**Table of elastic constant C44, effective electron mass and shear modulus for crystals with the fluorite structure**

We list 7 crystals with the fluorite structure in the table below. Each row shows the elastic constant C44, effective electron mass and shear modulus of one crystal. These values were computed with r2SCAN in VASP 6.6.1.

| crystal | C44 (GPa) | electron mass (mₑ) | shear modulus (GPa) |
|---|---|---|---|
| SrI2 | 2.5 | 0.524 | 7 |
| HgF2 | 12.1 | 0.306 | 20 |
| CdF2 | 25.1 | 0.401 | 35 |
| CaF2 | 36.8 | 0.562 | 45 |
| TiO2 | 36.4 | 0.831 | 95 |
| ZrO2 | 70.0 | 0.854 | 115 |
| HfO2 | 76.3 | 0.852 | 125 |

The table shows a tendency. The shear modulus mostly grows with the effective electron mass. SrI2 and HgF2 form an exception. SrI2 has the larger effective electron mass of the two, with 0.524 mₑ against 0.306 mₑ. Its shear modulus, however, is lower, with 7 GPa against 20 GPa.

Of the crystals in the table, 3 contain oxygen. For these, the effective electron mass averages 0.846 mₑ. For the rest, it averages 0.448 mₑ. The effective electron mass ranges from 0.306 mₑ for HgF2 to 0.854 mₑ for ZrO2. Take TiO2 0.831 mₑ, ZrO2 0.854 mₑ, HfO2 0.852 mₑ. These crystals differ in one element only, which moves down its group. The effective electron mass does not change in one direction throughout.